Calculated band gaps of crystals that contain bismuth

Using PBEsol calculations run in CP2K, the band gaps were determined for 7 crystals that contain bismuth. The results are shown below. All structures entering these calculations had previously been relaxed with PBE. The column for the mean atomic mass requires no calculation, as its values are determined by the chemical formula alone.

\begin{tabular}{lrr}
\hline
crystal & band gap (eV) & mean atomic mass (u) \\
\hline
TaNb3Bi4 (Pmm2) & 0.0 & 161.95 \\
Sc2InBi3 (P-6m2) & 0.0 & 138.61 \\
Sc2AlBi3 (P-6m2) & 0.0 & 123.97 \\
InBiO3 (Pnma) & 2.1 & 74.36 \\
LaFeBi2O6 (R3) & 1.3 & 70.87 \\
BiVO4 (I4\_1/amd) & 2.5 & 53.99 \\
ScAl2BiO6 (R3) & 2.9 & 40.39 \\
\hline
\end{tabular}

Averaged over the 4 crystals that contain oxygen, the band gap is 2.2 eV, compared with 0.0 eV for the others. On the whole, the mean atomic mass runs against the band gap, with crystals of larger band gap mostly showing a lower mean atomic mass. Comparing InBiO3 with LaFeBi2O6 shows a departure from the tendency: InBiO3 has the larger band gap (2.1 eV versus 1.3 eV) but the higher mean atomic mass (74.36 u versus 70.87 u).